The volume per atom and density of 14 crystals that contain magnesium are tabulated below. I obtained them from calculations with PBEsol, carried out in VASP 6.6.1. The mean atomic mass in the table is not a calculated result. It follows directly from the chemical formula.

| crystal | structure | volume per atom (Å³) | mean atomic mass (u) | density (g/cm³) |
|---|---|---|---|---|
| YbEuMg4Bi4 | C2/m | 29.449 | 126 | 7.095 |
| Mg3Zn3Hg4Te6S4 | Pm | 28.320 | 98 | 5.762 |
| MgCdTe2 | P-3m1 | 26.655 | 98 | 6.104 |
| MgCu2SnTe4 | I-4 | 29.328 | 98 | 5.524 |
| Mg2TeSe | Cm | 29.569 | 64 | 3.583 |
| MgZn5Te2S4 | P3m1 | 22.592 | 61 | 4.500 |
| Mg3Cd5O8 | P3m1 | 14.619 | 48 | 5.417 |
| MgCdGe2O4 | P4mm | 15.078 | 43 | 4.763 |
| Mg2CdSnO4 | Imm2 | 16.006 | 43 | 4.458 |
| Mg2Ni3B | R-3m | 11.436 | 39 | 5.699 |
| MgHgSi2O6 | R3 | 9.888 | 38 | 6.332 |
| MgCu7O8 | Cm | 11.173 | 37 | 5.547 |
| Mg5HgO6 | Cmmm | 10.492 | 35 | 5.514 |
| MgAs2O6 | P-42_1m | 9.908 | 30 | 5.031 |

I find the largest volume per atom for Mg2TeSe, 29.569 Å³, and the smallest volume per atom for MgHgSi2O6, 9.888 Å³. I see a tendency for the mean atomic mass to follow the volume per atom: where the volume per atom is larger, the mean atomic mass is mostly higher too. I find that Mg2TeSe and Mg3Zn3Hg4Te6S4 break the tendency. Mg2TeSe has the larger volume per atom (29.569 Å³ to 28.320 Å³), while its mean atomic mass, 64 u, is lower than that of Mg3Zn3Hg4Te6S4, 98 u. The same happens with Mg5HgO6 and MgHgSi2O6. Although Mg5HgO6 has the larger volume per atom (10.492 Å³ versus 9.888 Å³), its mean atomic mass is lower: 35 u against 38 u for MgHgSi2O6. YbEuMg4Bi4 and Mg2TeSe differ little in volume per atom (29.449 Å³ versus 29.569 Å³) and clearly in mean atomic mass (126 u versus 64 u). Calculations of this kind cannot tell me whether every crystal here can be made, and some are known only on paper.